# Point defects in crystals that contain gallium: gap between filled and empty levels and maximum atomic spin moment

For 17 point defects in crystals that contain gallium, the table gives the gap between filled and empty levels and maximum atomic spin moment that VASP 6.6.1 yields at the HSE06 level. Before these calculations, we relax the crystal structures with r2SCAN.

```
crystal,crystal structure,defect,gap between filled and empty levels (eV),max. spin moment of an atom (μB)
GaN,wurtzite,"Au-doped, cell of 36 atoms",0.0,0.5
AlGaPN,Pmn2_1,25% Mn,0.0,3.9
CrGaO3,R3c,25% Ge,0.0,3.2
AlGa5N6,P31m,5.56% C,0.0,0.3
Al5Ga3AsP7,R3m,"Ga interstitial, cell of 49 atoms",0.0,0.1
AlGaAsP,Pmm2,"Ga-on-As antisite, cell of 32 atoms",0.1,0.0
Zn3Ga2Se6,R3,"Ga vacancy (site 1 of 2), cell of 43 atoms",0.2,0.5
Ga2InAs3,Pmm2,"As-on-In antisite, cell of 24 atoms",0.2,0.0
GaAs,wurtzite,"Te-doped, cell of 36 atoms",0.3,0.3
GaBSb2,P-4m2,"B interstitial, cell of 33 atoms",0.3,0.1
Al3Ga2InN6,Cm,"Ga vacancy (site 1 of 2), cell of 23 atoms",0.7,0.5
GaCuSe2,I-42d,"Fe-doped, cell of 32 atoms",1.0,3.8
GaSe,–,"Se-on-Ga antisite, sheet, cell of 36 atoms",1.0,0.2
Sc3Al4GaN8,Cm,"N vacancy (site 4 of 8), cell of 31 atoms",1.1,0.2
GaPbBO4,Pnma,"B vacancy, cell of 27 atoms",1.4,0.8
InGaZnO4,R3m,"V-doped, cell of 28 atoms",1.9,1.9
ScAl2Ga3N6,Cm,5.56% C,2.1,0.4
```

The gap between filled and empty levels does not follow the maximum atomic spin moment in any clear way here. For the 3 crystals that contain oxygen, the mean maximum atomic spin moment is 2.0 μB, while the remaining crystals average 0.8 μB.